# Table of mean nearest-neighbour distance and density for crystals with the zinc-blende structure that contain germanium

Using LDA as implemented in VASP, the mean nearest-neighbour distance and density of 8 crystals with the zinc-blende structure that contain germanium were calculated. The results are shown below. The mean atomic mass is taken from the formula of each crystal, not from the calculations.

| crystal | mean nearest-neighbour distance (Å) | mean atomic mass (u) | density (g/cm³) |
|---|---|---|---|
| TaGe | 2.4838 | 126.79 | 8.9 |
| GeTe | 2.8524 | 100.11 | 4.7 |
| CoGe | 2.2286 | 65.78 | 6.4 |
| GePb | 2.7108 | 139.91 | 7.6 |
| SiGe | 2.3836 | 50.36 | 4.0 |
| TiGe | 2.4681 | 60.25 | 4.3 |
| GeSn | 2.6236 | 95.67 | 5.7 |
| GeC | 1.9775 | 42.32 | 5.9 |

GeTe shows the largest mean nearest-neighbour distance in the table (2.8524 Å), while the smallest belongs to GeC (1.9775 Å). Taken as a whole, the table shows a tendency for the mean nearest-neighbour distance to be larger in crystals whose mean atomic mass is higher. TaGe goes against this trend. Its mean atomic mass is higher than that of GeTe, 126.79 u against 100.11 u. Yet its mean nearest-neighbour distance is smaller, 2.4838 Å against 2.8524 Å.

Densities from LDA are usually slightly too high, because the volumes it gives are slightly smaller than measured.